Crystals of two elements: minimum direct gaps

I ran r2SCAN calculations in GPAW for 10 crystals of two elements. The table gives their minimum direct gaps. The mean atomic mass was not calculated. It is read off from the formula of each crystal.

```
crystal          minimum direct gap (eV)  mean atomic mass (u)
Ge3N4 (I-43d)                        2.4                    39
HgP4 (P4_12_12)                      0.8                    65
V2O5 (C2/c)                          1.7                    26
CaC2 (R-3m)                          4.3                    21
HfSe2 (Pca2_1)                       1.4                   112
Si9Pb (I-4)                          1.3                    46
HgSe (P3_121)                        1.3                   140
CeO2 (fluorite)                      2.3                    57
Si3N4 (Fd-3m)                        4.1                    20
Pb2O3 (P2_1/c)                       1.5                    92
```

Crystals with a higher mean atomic mass mostly have a smaller minimum direct gap. It is a tendency, not a strict rule. Compare Pb2O3 with Si9Pb. Pb2O3 has the higher mean atomic mass of the two, 92 u against 46 u. Its minimum direct gap is still larger, 1.5 eV against 1.3 eV. HfSe2 and HgP4 form a further exception. HfSe2 has 112 u for its mean atomic mass and HgP4 has 65 u, so the mean atomic mass of HfSe2 is higher. Even so, HfSe2 has a minimum direct gap of 1.4 eV, which is larger than the 0.8 eV of HgP4. For minimum direct gap, CaC2 is at the top with 4.3 eV. HgP4 is at the bottom with 0.8 eV.